We consider 18 crystals of space group R-3m. Their mean nearest-neighbour distance and density were calculated with SIESTA 5.4.2 at the vdW-DF-C09 level and are listed below. Of the quantities listed, only the mean atomic mass is obtained from the formula rather than from the calculations.

```
crystal,mean nearest-neighbour distance (Å),density (g/cm³),mean atomic mass (u)
GaCl,2.6471,3.56,53
NaScO2,2.2019,3.57,25
ZnCl2,2.4628,3.68,45
CdCl2,2.6415,4.24,61
Li3In2,2.8522,4.41,50
LiSbBr4,2.8511,4.68,75
LiLaBr4,2.9191,4.77,78
CsYSe2,3.0343,5.06,95
CsLaSe2,3.1616,5.11,107
GaSb,2.5803,5.37,96
NiBr2,2.5144,5.41,73
HgCl2,2.6860,6.10,90
In2Se3,2.7327,6.15,93
Sb,2.9574,6.55,122
Ti4AlMo2Sn,2.7132,6.76,66
GeBi2Te4,3.0500,7.38,143
LiLa2Ag3,2.9383,7.62,101
In2Pd3,2.7022,10.67,110
```

The density ranges from 3.56 g/cm³ for GaCl to 10.67 g/cm³ for In2Pd3. On the whole, the crystals with the higher density are also those with the higher mean atomic mass. Not every pair follows this pattern. For Ti4AlMo2Sn the density is 6.76 g/cm³ and for CsYSe2 it is 5.06 g/cm³, so Ti4AlMo2Sn has the higher density, yet the mean atomic mass of Ti4AlMo2Sn, 66 u, is lower than the 95 u of CsYSe2. That CsYSe2 is less dense than Ti4AlMo2Sn, even with heavier atoms, follows from the greater room its atoms take up: the volume per atom is 31.18 Å³ for CsYSe2 and 16.25 Å³ for Ti4AlMo2Sn. A mean density of 7.08 g/cm³ is found for the 3 crystals that contain indium, compared with 5.32 g/cm³ for the rest.